Formation energy, shear modulus and minimum optical phonon frequency: crystals that contain iron

Each of the 10 crystals that contain iron in this table has its formation energy, shear modulus and minimum optical phonon frequency given, calculated with PET-OMat-S in UPET 0.3.1.

```
crystal              formation energy (eV/atom)  shear modulus (GPa)  min. optical phonon at Γ (cm⁻¹)
Fe3CoSe2S2 (Pm)                         -0.2410                 60.6                              122
FeNi5 (P-3m1)                           -0.0077                 88.9                               75
MnFeCo2 (Pmmm)                           0.0393                110.5                              166
FePdB2 (I-4m2)                          -0.1280                 73.8                              111
ZnFeTe2 (P-3m1)                         -0.0069                 30.6                               94
FeCoNi5Pt (P4/mmm)                      -0.0632                 91.9                              116
MnFePd6 (Fm-3m)                         -0.1826                 60.7                               60
Mn2FeCoNi12 (Pmmm)                      -0.0801                 91.7                              148
Fe2CoNi4Pt (Pmmm)                       -0.1211                 95.4                              116
Fe3Cu4Pd3Pt2 (P2/m)                     -0.0781                 54.9                               66
```

The formation energy ranges from -0.2410 eV/atom for Fe3CoSe2S2 up to 0.0393 eV/atom for MnFeCo2. Sorting by formation energy does not bring the shear modulus into any clear order.